**Overview of degree of spin polarisation near the Fermi level and lattice parameter a in crystals of the CsCl type that contain cobalt**

This table collects calculated degree of spin polarisation near the Fermi level and lattice parameter a for 7 crystals of the CsCl type that contain cobalt. The calculations used SCAN and were carried out in VASP 6.6.1.

```
crystal  degree of spin polarisation (%)   a (Å)
MnCo                                74.3  2.8361
TiCo                                54.9  2.9815
HfCo                                51.5  3.1455
CoSi                                43.1  2.7523
CoGe                                26.5  2.8908
CoW                                 15.1  2.9806
CoMo                                11.2  2.9941
```

The lattice parameter a ranges from 2.7523 Å for CoSi to 3.1455 Å for HfCo. Sorting by degree of spin polarisation near the Fermi level does not produce any recognizable order in the lattice parameter a.